### Calculated band gaps for crystals of space group P-6m2 that contain oxygen

The numbers below are calculated, not measured. They give band gaps for 10 crystals of space group P-6m2 that contain oxygen, from r2SCAN0 runs in VASP 6.6.1. All crystal structures come from an earlier relaxation with PBEsol. The mean atomic mass isn't a calculated result. It follows from the formula. Keep in mind that some of these crystals exist only on paper. The calculations do not tell us whether all of them can be made.

```
crystal    band gap (eV)  mean atomic mass (u)
K6CuAuO2             2.6                    53
Rb6CuAuO2            2.8                    81
Sc2GaInO6            5.1                    37
Sc2AlGaO6            6.2                    28
Sc2AlInO6            5.2                    33
Cs6CuAuO2            3.3                   109
Y2GaInO6             5.0                    46
YSc2AlO6             6.2                    30
Al2GaInO6            4.7                    33
Sc2AlBiO6            3.7                    42
```

Crystals with a higher mean atomic mass mostly have a smaller band gap. It's a tendency, not a rule. Compare Cs6CuAuO2 with K6CuAuO2. Cs6CuAuO2 has a higher mean atomic mass (109 u against 53 u). Its band gap, though, is larger: 3.3 eV against 2.6 eV. In K6CuAuO2 2.6 eV, Rb6CuAuO2 2.8 eV, Cs6CuAuO2 3.3 eV, one element is replaced by the next one down its group. Each step raises the band gap. Of these crystals, 3 contain gold. Their mean band gap is 2.9 eV, against 5.2 eV for the rest.